The table lists the change in volume per atom and distance to the site's neighbours of 9 point defects in crystals that contain zirconium. We calculate all values with PET-OMat-S in UPET 0.3.1.

```
crystal     crystal structure                                                               defect  change in volume (%)  mean distance to neighbours (Å)
ScZr3Co8                  R3m                                           Ti-doped, cell of 48 atoms                 -0.49                           2.8501
ZrTi4N5                  I4/m                                           Mo-doped, cell of 40 atoms                  0.21                           2.2041
BaZrO3       cubic perovskite                                                             16.7% As                 13.70                           2.6734
Zr5Ge3               P6_3/mcm                                           Sb-doped, cell of 32 atoms                  1.11                           3.0267
Zr2TiNiSi4                 Pm                                                             12.5% Ga                  1.25                           2.6852
Zr3HfN4                  Cmmm                                                              12.5% P                  6.76                           2.4700
ZrHg3              Cu3Au type                                           Sn-doped, cell of 32 atoms                  1.65                           3.2476
ZrHfTi2O8                  Cm                                           Al-doped, cell of 36 atoms                 -0.78                           1.9514
ZrFe2                I4_1/amd  Ti-doped, −1.5% biaxial strain in the (001) plane, cell of 24 atoms                 -0.50                           2.8763
```

The distance to the site's neighbours does not follow the change in volume per atom in any clear way here. BaZrO3 with 16.7% As has the largest change in volume per atom in the table (13.70 %), and Al-doped ZrHfTi2O8 has the smallest change in volume per atom (-0.78 %).